**Change in volume per atom and distance to the site's neighbours of point defects in crystals that contain tin**

For each of 15 point defects in crystals that contain tin, the table gives change in volume per atom and distance to the site's neighbours. These are PET-MAD-S 1.6 results obtained with UPET 0.3.1.

| crystal | crystal structure | defect | change in volume (%) | mean distance to neighbours (Å) |
|---|---|---|---|---|
| Si3Ge6Sn | Cm | P-doped, cell of 30 atoms | -0.1 | 2.394 |
| GeSn2Te2Se | P3m1 | 25% In | -2.6 | 3.124 |
| GeSn | zinc blende | 12.5% As | 0.9 | 2.735 |
| Li3Ag3Sn2 | Pmm2 | Bi-doped, cell of 32 atoms | 1.2 | 3.015 |
| CdSn2Te2Se | P3m1 | P-doped, cell of 24 atoms | -2.7 | 2.837 |
| Ba3SnO | Pm-3m | Ge-doped, cell of 35 atoms | -0.8 | 3.817 |
| SiGe2Sn | R3m | In-doped, cell of 28 atoms | 1.7 | 2.641 |
| Nb3Sn | Pm-3n | 4.17% Zr | 0.7 | 3.121 |
| Sn | I4_1/amd | 3.12% Al | -1.2 | 2.944 |
| CdSnP2 | R3m | Ag-doped, cell of 28 atoms | -1.2 | 2.447 |
| CuAuSn2 | P-3m1 | 16.7% Hg | 1.3 | 2.878 |
| Si3Sn5 | Cm | 20% C | -17.5 | 2.315 |
| Ge2SnTe2Se | Cm | In-doped, cell of 24 atoms | 2.4 | 3.188 |
| SnSiO4 | Cmmm | 25% Ga | 3.5 | 1.991 |
| CuAg2Sn | P2_1/m | 25% Pb, −1.2% biaxial strain in the (001) plane | 12.7 | 3.184 |

For these crystals, change in volume per atom and distance to the site's neighbours are not related in any evident way.